Calculated density, lattice parameter a and minimum direct gap for crystals of space group P-1

Calculations with rVV10 in Quantum ESPRESSO 7.5 gave the density, lattice parameter a and minimum direct gap of 6 crystals of space group P-1, which are collected in the table. The mean atomic mass in the table is not a result of the calculations. It follows directly from the chemical formula.

```
crystal	density (g/cm³)	mean atomic mass (u)	a (Å)	minimum direct gap (eV)
SnAs2H22C16Br6F2	2.5	20.4	7.676	1.6
SnH22C16Br6N2F2	2.4	17.9	7.230	1.8
AsH5C4SO4	2.1	14.9	6.348	2.6
H2C11OF4	2.0	12.6	4.888	1.9
PH5C4SO4	1.7	12.0	7.114	2.6
PH13C16O2	1.5	8.4	5.109	1.2
```

- The lattice parameter a ranges from 4.888 Å for H2C11OF4 to 7.676 Å for SnAs2H22C16Br6F2.
- A larger lattice parameter a mostly goes together with a higher density in this table.
- Compared with AsH5C4SO4, PH5C4SO4 has a larger lattice parameter a, 7.114 Å against 6.348 Å. Its density, however, is lower: 1.7 g/cm³ against 2.1 g/cm³.